### Calculated density and maximum zone-centre phonon frequency without LO shift in crystals of space group P-3m1

Here 9 crystals of space group P-3m1 are listed with density and maximum zone-centre phonon frequency without LO shift. These values were calculated in SIESTA 5.4.2 with PW91.

```
crystal  density (g/cm³)  max. phonon at Γ, no LO shift (cm⁻¹)
Sc2BN3              4.15                                736.42
Y2O3                5.44                                495.95
Si2Ge               3.27                                485.69
La2O3               6.48                                434.56
MgHg2N2            10.39                                385.81
Mg3P2               2.23                                334.43
Mg3As2              3.37                                291.07
RbAgCl2             3.88                                170.87
KAgBr2              4.17                                141.49
```

In this table the density and the maximum zone-centre phonon frequency without LO shift show no clear relation. Compare Sc2BN3 and KAgBr2. Their density is almost equal: 4.15 g/cm³ and 4.17 g/cm³. Their maximum zone-centre phonon frequency without LO shift is not: 736.42 cm⁻¹ and 141.49 cm⁻¹. At 10.39 g/cm³, MgHg2N2 has the highest density in the table. At the other end stands Mg3P2, with 2.23 g/cm³.